Exercise: maximum zone-centre phonon frequencies without LO shift for crystals that contain chromium

This exercise uses 17 crystals that contain chromium. Their maximum zone-centre phonon frequencies without LO shift come from calculations with SevenNet-l3i5 in SevenNet 0.13.0. Unlike the other values, the mean atomic mass follows directly from the formula.

```
crystal,structure,"max. phonon at Γ, no LO shift (cm⁻¹)",mean atomic mass (u)
MnCrB8,P2/m,917.7,19.34
YCr2B6,Immm,975.4,28.64
Sr2CrGeO6,P-3m1,619.3,39.59
HfTi4CrN6,P3m1,631.9,42.17
HfCrF6,Fm-3m,633.7,43.06
La2CrFeO6,P4/mmm,692.4,48.17
La2CrNiO6,R-3,482.2,48.45
Cr3WMo2N6,Cm,659.8,51.31
CrMo7N8,P3m1,603.4,52.23
NbCrC,P4/nmm,691.6,52.30
Ti4Cr2AlSn,R-3m,349.6,55.14
TiTa2Cr2C5,I4/mmm,715.2,57.38
HfCrN2,P4/mmm,474.2,64.62
CrAuO2,R-3m,560.2,70.24
CrSiPb,C2,424.8,95.76
Zr2Cr2ReW,C2/m,307.2,109.42
Cr3NiBi4,P-3m1,181.7,131.33
```

The maximum zone-centre phonon frequency without LO shift and the mean atomic mass mostly move in opposite ways. A crystal with a higher maximum zone-centre phonon frequency without LO shift usually has a lower mean atomic mass. TiTa2Cr2C5 has a higher maximum zone-centre phonon frequency without LO shift than Sr2CrGeO6 (715.2 cm⁻¹ against 619.3 cm⁻¹). Yet its mean atomic mass is higher: 57.38 u against 39.59 u. NbCrC and HfTi4CrN6 give a second exception. NbCrC has the higher maximum zone-centre phonon frequency without LO shift, 691.6 cm⁻¹ against 631.9 cm⁻¹. Yet its mean atomic mass is higher, at 52.30 u against 42.17 u for HfTi4CrN6. YCr2B6 has the highest maximum zone-centre phonon frequency without LO shift in the table, 975.4 cm⁻¹. The lowest maximum zone-centre phonon frequency without LO shift belongs to Cr3NiBi4, with 181.7 cm⁻¹.